# A table of elastic constant C11 and Debye temperature for crystals with the spinel structure

Calculated elastic constant C11 and Debye temperature are given for 8 crystals with the spinel structure, using PBE as implemented in the unnamed plane-wave code.

| crystal | C11 (GPa) | elastic Debye temperature (K) |
|---|---|---|
| Cd2SnO4 | 160.57 | 317.7 |
| Cr2CdS4 | 111.27 | 342.6 |
| Al2CdS4 | 102.66 | 381.5 |
| Zn2SnO4 | 182.05 | 403.2 |
| AlNi2O4 | 222.71 | 473.4 |
| Mg2SnO4 | 192.64 | 552.5 |
| AlCo2O4 | 278.14 | 603.1 |
| Sc2ZnO4 | 225.44 | 603.1 |

A higher elastic constant C11 mostly goes with a higher Debye temperature, though not in every case. For Cd2SnO4 and Al2CdS4, the trend is reversed: 160.57 GPa against 102.66 GPa in elastic constant C11, but 317.7 K against 381.5 K in Debye temperature, so the Debye temperature of Cd2SnO4 is lower. For AlNi2O4 and Sc2ZnO4, the elastic constants C11 almost coincide at 222.71 GPa and 225.44 GPa, while the Debye temperatures are 473.4 K and 603.1 K.